# Results for crystals of space group P3_121: calculated band gap and volume per atom

The table below lists the band gap and volume per atom of 9 crystals of space group P3_121, calculated with r2SCAN in GPAW 26.7.0.

| crystal | band gap (eV) | volume per atom (Å³) |
|---|---|---|
| BeF2 | 9.28 | 11.16 |
| SiO2 | 6.60 | 12.67 |
| CdF2 | 2.92 | 12.86 |
| AlPO4 | 6.52 | 12.91 |
| GeO2 | 4.07 | 13.53 |
| TiO2 | 3.92 | 19.71 |
| GeS2 | 2.26 | 23.36 |
| S | 2.34 | 26.88 |
| GeSe2 | 1.49 | 27.32 |

Of all entries, GeSe2 has the largest volume per atom and BeF2 the smallest volume per atom, at 27.32 Å³ and 11.16 Å³ respectively. The data suggest an inverse tendency: where the band gap is larger, the volume per atom is usually smaller. One departure from the trend concerns GeO2 and CdF2. With 4.07 eV against 2.92 eV, GeO2 has the larger band gap, but its volume per atom (13.53 Å³) is larger than that of CdF2 (12.86 Å³). Along the series GeO2 13.53 Å³, GeS2 23.36 Å³, GeSe2 27.32 Å³, in which one element moves down a group of the periodic table, the volume per atom rises at each step. Averaged over the 4 crystals that contain oxygen, the volume per atom is 14.71 Å³. The remaining crystals average 20.32 Å³.